**Worked example: band gaps of crystals of space group Fm-3m**

The band gaps of 6 crystals of space group Fm-3m were calculated with PBE0. The program was Quantum ESPRESSO 7.5. The results are in the table. All structures were first relaxed. This was done with PBEsol. The mean atomic mass does not come from the calculations. It is found from the formula alone.

```
crystal    mean atomic mass (u)  band gap (eV)
BaCaHf2O6                    63          6.052
Ba2NaBrO6                    47          3.289
KBa2BrO6                     49          4.087
Ba2LiBrO6                    46          2.992
BaCaTi2O6                    37          4.054
Ba2ZrTiO6                    51          4.685
```

BaCaHf2O6 has the largest band gap in the table, 6.052 eV. The smallest band gap belongs to Ba2LiBrO6, with 2.992 eV. As a rule, the band gap is larger in the crystals whose mean atomic mass is higher. The rule is not strict. The trend has exceptions. One is Ba2NaBrO6. Its mean atomic mass is 47 u, above the 37 u of BaCaTi2O6. But its band gap, 3.289 eV, is smaller than the 4.054 eV of BaCaTi2O6. Now group the crystals. Those that contain bromine number 3. Their band gap averages 3.456 eV, against 4.930 eV for the others.